The following 9 rhenium-doped crystals are listed with their change in volume per atom and distance to the site's neighbours, as calculated with rVV10 in the unnamed program.

```
crystal    crystal structure                                                                defect  change in volume (%)  mean distance to neighbours (Å)
WMoTe2S2               P-6m2  Re-doped, −1.6% biaxial strain in the (0001) plane, cell of 24 atoms                  -0.3                           2.4349
HfSe2              CdI2 type                                            Re-doped, cell of 54 atoms                  -0.8                           2.6249
SnS2               CdI2 type                                            Re-doped, cell of 27 atoms                  -1.7                           2.4353
NbMoS4                 P-6m2    Re-doped, +3% biaxial strain in the (0001) plane, cell of 24 atoms                  -0.9                           2.4391
GeSe                    Pnma                                            Re-doped, cell of 32 atoms                  -3.1                           2.5392
PtSe2              CdI2 type                                            Re-doped, cell of 27 atoms                   0.7                           2.5652
InSe                   P-6m2                                            Re-doped, cell of 32 atoms                  -2.8                           2.7567
Sb2Te3                  R-3m                                            Re-doped, cell of 35 atoms                  -1.5                           2.7773
WMo3Te4S4               P3m1                                            Re-doped, cell of 36 atoms                  -0.1                           2.5861
```

The distance to the site's neighbours ranges from 2.4349 Å for Re-doped WMoTe2S2 to 2.7773 Å for Re-doped Sb2Te3. No consistent pattern links the change in volume per atom to the distance to the site's neighbours in these data. Grouping the table shows a mean distance to the site's neighbours of 2.4738 Å among the 4 crystals that contain sulfur and of 2.6527 Å among the remainder.